The table lists the lattice parameter a and density of 7 crystals with the bcc structure, calculated with PBE0 in VASP.

| crystal | a (Å) | density (g/cm³) |
|---|---|---|
| W | 3.15 | 19.5 |
| Ta | 3.32 | 16.4 |
| Hf | 3.52 | 13.6 |
| Sb | 3.69 | 8.1 |
| Sn | 3.83 | 7.0 |
| Ti | 3.26 | 4.6 |
| Al | 3.22 | 2.7 |

No clear link between the lattice parameter a and the density can be seen here. The largest lattice parameter a belongs to Sn (3.83 Å) and the smallest to W (3.15 Å).